# Table of bulk modulus and Young's modulus for crystals that contain silver

For 14 crystals that contain silver we calculated the bulk modulus and Young's modulus with SevenNet-0 in SevenNet, and the results are gathered in the table below.

```
crystal             bulk modulus (GPa)  Young's modulus (GPa)
LiTa2AgO6 (Cmmm)                153.56                 206.86
Al2CuAg (R3m)                   107.33                  83.55
Cu4Ag5 (I4/mmm)                 102.48                  68.53
LuNiAg2O4 (C2/m)                102.04                  65.32
Ba2InAgO4 (P4/mmm)               71.31                  62.43
Ca3Ag3AsP2 (P-6)                 63.79                  61.52
LuAgF4 (R-3m)                    70.51                  54.88
Li2AgAuO2 (Fmmm)                 54.37                  51.03
AlAgRhRu (F-43m)                165.20                  36.08
Zr6Ga2Ag (P-62m)                100.70                  32.21
NiAg2Sn (Pm)                     76.99                  29.22
Ag2Au2SeO (Amm2)                 46.10                  26.64
K2Na3Ag3Se4 (Cm)                 19.45                  23.37
Ag3Br2F (P-3m1)                  47.44                  16.90
```

There is a general tendency for the bulk modulus to be higher in crystals whose Young's modulus is higher, with some exceptions. LuNiAg2O4 and AlAgRhRu break the pattern: LuNiAg2O4 has the higher Young's modulus of the two (65.32 GPa versus 36.08 GPa), and still its bulk modulus (102.04 GPa) is lower than that of AlAgRhRu (165.20 GPa). AlAgRhRu shows the highest bulk modulus in this set, 165.20 GPa, and K2Na3Ag3Se4 the lowest, 19.45 GPa.